Crystals that contain oxygen compared by density and volume per atom

For 11 crystals that contain oxygen, the density and volume per atom given here were calculated with PBE, using the unnamed code. No calculation enters the mean atomic mass, which is determined by the formula of each crystal.

```
crystal           density (g/cm³)  volume per atom (Å³)  mean atomic mass (u)
Ta4NiO11 (P-31m)              7.2                  13.9                 59.91
CaHfO (P4/mmm)                7.2                  18.1                 78.19
SnO (Cmc2_1)                  5.8                  19.2                 67.35
Ga2SnO4 (R-3m)                5.6                  13.6                 46.02
Zn7BeO8 (Cm)                  5.4                  11.5                 37.17
Zn4BeO (P4)                   5.3                  15.0                 47.76
Zn4O (P31m)                   4.7                  19.5                 55.50
MgO (NiAs type)               3.4                   9.9                 20.15
AlO5 (I4/mmm)                 3.4                   8.8                 17.83
SiO (Pnma)                    3.1                  11.9                 22.04
Mg2O (rutile)                 2.5                  14.4                 21.54
```

In general, a higher mean atomic mass goes together with a higher density in this set, although the relation is not strict. One departure from this pattern concerns Zn4O and Ga2SnO4. The mean atomic mass of Zn4O is higher (55.50 u against 46.02 u), while its density is lower (4.7 g/cm³ against 5.6 g/cm³). The lower density of Zn4O compared with Ga2SnO4 comes from its volume per atom, 19.5 Å³ as opposed to 13.6 Å³, which more than offsets the greater mass of its atoms.